# Computed effective electron mass, effective hole mass and minimum direct gap: crystals that contain magnesium

Each row of the table below is one of 9 crystals that contain magnesium. The columns give the effective electron mass, effective hole mass and minimum direct gap, which we calculated with PBEsol+D3 in SIESTA 5.4.2. As a first step, done beforehand, the crystal structures had been relaxed with PBEsol.

```
crystal       structure  electron mass (mₑ)  hole mass (mₑ)  minimum direct gap (eV)
MgZnSiO4     I2_12_12_1                0.37             3.2                    3.547
MgAg6Cl8          Fm-3m                0.28             0.7                    1.217
Mg2ZnCdO4            Pm                0.24             0.8                    1.185
MgCdSn2O6            R3                0.22             2.2                    1.752
MgZn5O6            P31m                0.20             0.6                    1.277
MgZn4S5             I-4                0.18             0.4                    2.564
MgZn2Cd3Te6        P3m1                0.09             0.3                    0.999
MgCdHgTe3          P3m1                0.05             0.1                    0.561
MgCdHgSe3          P3m1                0.05             0.1                    0.383
```

As a rule, a larger effective electron mass went along with a larger effective hole mass in this table. The rule was a tendency, and it had exceptions. The trend did not hold for every pair. MgAg6Cl8 had the larger effective electron mass (0.28 mₑ against 0.22 mₑ), yet its effective hole mass (0.7 mₑ) was smaller than that of MgCdSn2O6 (2.2 mₑ).